## Crystals that contain gold compared by volume per atom and formation energy

This table holds calculated values of volume per atom and formation energy for 15 crystals that contain gold. The calculations used HSE06 and were run in VASP.

| crystal | volume per atom (Å³) | formation energy (eV/atom) |
|---|---|---|
| Sr2AgAuO4 (C2/m) | 15.7 | −1.54 |
| Au3Sn (Fm-3m) | 19.2 | −0.01 |
| AuIrS2 (R-3m) | 19.2 | −0.49 |
| AlAuSeS (I2_12_12_1) | 22.4 | −0.64 |
| AlAuHg2S4 (I-42m) | 23.4 | −0.45 |
| Ga2Au2TeS3 (C2) | 23.7 | −0.41 |
| Ca2AuAs (Heusler) | 24.0 | −1.00 |
| AlAuSe2 (I-42d) | 24.2 | −0.61 |
| SrAu2SiS4 (I222) | 24.4 | −0.89 |
| CaAu2SiS4 (I222) | 24.6 | −0.85 |
| LaAuS2 (Pnnm) | 25.7 | −1.55 |
| ScAuSe2 (R-3m) | 26.4 | −1.23 |
| Sr2AuAs (Heusler) | 27.9 | −1.01 |
| GaAuTe2 (I-42d) | 29.9 | −0.33 |
| NbAu3Te3Se (R3m) | 30.5 | −0.38 |

The formation energy is highest for Au3Sn at −0.01 eV/atom and lowest for LaAuS2 at −1.55 eV/atom. We find no clear link between the formation energy and the volume per atom for this set of crystals.

For Sr2AgAuO4 the formation energy is −1.54 eV/atom and the volume per atom 15.7 Å³. For LaAuS2 the values are −1.55 eV/atom and 25.7 Å³, close in the first and clearly different in the second. The 3 crystals that contain strontium have a mean formation energy of −1.15 eV/atom, the others one of −0.66 eV/atom.